# Volume per atom and density for a set of crystals that contain vanadium

The volume per atom and density in the following table are calculated values. They were obtained with PET-MAD-S 1.6 in UPET for 14 crystals that contain vanadium. The column with the mean atomic mass was not calculated in the simulations but taken from the formula of each crystal.

```
crystal              mean atomic mass (u)  volume per atom (Å³)  density (g/cm³)
VB2 (P6/mmm)                           24                  7.72            5.203
V2O5 (Cmmm)                            26                 11.32            3.812
VN (NiAs type)                         32                  8.61            6.264
V2H (I4_1/amd)                         34                  9.54            5.970
NbVC2 (R-3m)                           42                 10.18            6.845
Nb2V2CN3 (Imm2)                        43                  9.92            7.148
Ti2V2Si3Ge (Pm)                        44                 14.15            5.199
LuVO4 (I4_1/a)                         48                 11.31            7.096
TaVCdO6 (P-1)                          49                 12.54            6.478
TaNbVC3 (Imm2)                         60                 10.51            9.498
HfTi2VSi4Ge4 (C222)                    61                 14.97            6.730
VWC2 (P-6m2)                           65                 11.39            9.431
Ta5VC6 (P-3m1)                         86                 10.74           13.240
TaVSnC (Pmm2)                          91                 17.35            8.675
```

Crystals with a higher mean atomic mass tend to have a larger volume per atom as well. One exception is Ta5VC6, whose mean atomic mass of 86 u is higher than the 44 u of Ti2V2Si3Ge, whilst its volume per atom, 10.74 Å³, is smaller than 14.15 Å³. These calculations cannot decide whether each crystal can be made in practice, and a few of them exist only on paper.